# Band gap and effective hole mass for a set of crystals of space group R3

For 8 crystals of space group R3, the table gives band gap and effective hole mass as calculated with r2SCAN in VASP 6.6.1. These calculations use structures previously relaxed with PBE.

```
crystal     band gap (eV)  hole mass (mₑ)
YGa2BiO6            3.392           1.911
Mg2GeSnO6           2.946           2.267
ZnPdPb2O6           0.537           1.710
LaAl2BiO6           3.660           2.485
NaLiTa2Se6          0.848           0.616
LaY2ScO6            4.859           1.716
ScFeBi2O6           1.865           1.660
CaSc2SnO6           4.006           2.960
```

A larger effective hole mass tends to go with a larger band gap. One exception is Mg2GeSnO6. Its effective hole mass is larger than that of LaY2ScO6, 2.267 mₑ against 1.716 mₑ, but its band gap is smaller, 2.946 eV against 4.859 eV. For ZnPdPb2O6, effective hole mass 1.710 mₑ and band gap 0.537 eV, for LaY2ScO6, 1.716 mₑ and 4.859 eV: close in effective hole mass, clearly apart in band gap. Averaged over the 3 crystals that contain scandium, the band gap is 3.577 eV, against 2.277 eV for the others.